## Crystals that contain titanium: volume per atom and density of states near the Fermi level

Here 8 crystals that contain titanium appear with their volume per atom and density of states near the Fermi level, each computed with PBE using CP2K 2026.2.

```
crystal              structure  volume per atom (Å³)  DOS within 0.2 eV of the Fermi level (states/eV per atom)
TiTaGe2                   P4mm                 16.93                                                        0.6
TiWGe2                    P4mm                 15.95                                                        0.5
TiNiSi4                   R-3m                 14.81                                                        0.4
TiNbAl3NiRu4              Amm2                 14.20                                                        0.4
Ti3Co3Si2Ge              P-62m                 13.28                                                        0.8
TiInO3        cubic perovskite                 12.04                                                        0.3
TiAl3N4                     Pm                 11.15                                                        0.3
ScTiAl2O6                P-3m1                 10.36                                                        0.2
```

A higher density of states near the Fermi level tends to go with a larger volume per atom. Ti3Co3Si2Ge breaks the pattern relative to TiWGe2. Its density of states near the Fermi level is higher (0.8 states/eV per atom against 0.5 states/eV per atom), and still its volume per atom is smaller (13.28 Å³ against 15.95 Å³). The 3 crystals that contain germanium have a mean volume per atom of 15.39 Å³, the others one of 12.51 Å³. The volume per atom ranges from 10.36 Å³ for ScTiAl2O6 to 16.93 Å³ for TiTaGe2.